**Computed band gap and density for crystals of space group Cm that contain carbon**

We calculated the band gap and density of 8 crystals of space group Cm that contain carbon using GFN1-xTB as implemented in tblite. The table below collects the values. The column of mean atomic masses derived from the formulas, not from the calculations.

| crystal | mean atomic mass (u) | band gap (eV) | density (g/cm³) |
|---|---|---|---|
| Si2Ge3SnC6 | 38.74 | 2.097 | 5.33 |
| SiSnC8 | 24.29 | 0.000 | 5.12 |
| Si3GeSnC3 | 38.95 | 0.000 | 4.45 |
| Si4PbC5 | 37.96 | 1.767 | 5.17 |
| Si5GeSnC | 42.97 | 0.000 | 3.58 |
| HfTaSi8C10 | 35.21 | 0.000 | 4.87 |
| HfTiSi8C10 | 28.56 | 0.777 | 4.04 |
| Si3PbC4 | 42.44 | 2.533 | 5.62 |

The band gap and the density tended to go up together in this table. A counterexample came from HfTiSi8C10 and SiSnC8: with 0.777 eV the band gap of HfTiSi8C10 was larger than the 0.000 eV of SiSnC8, but its density of 4.04 g/cm³ was lower than 5.12 g/cm³.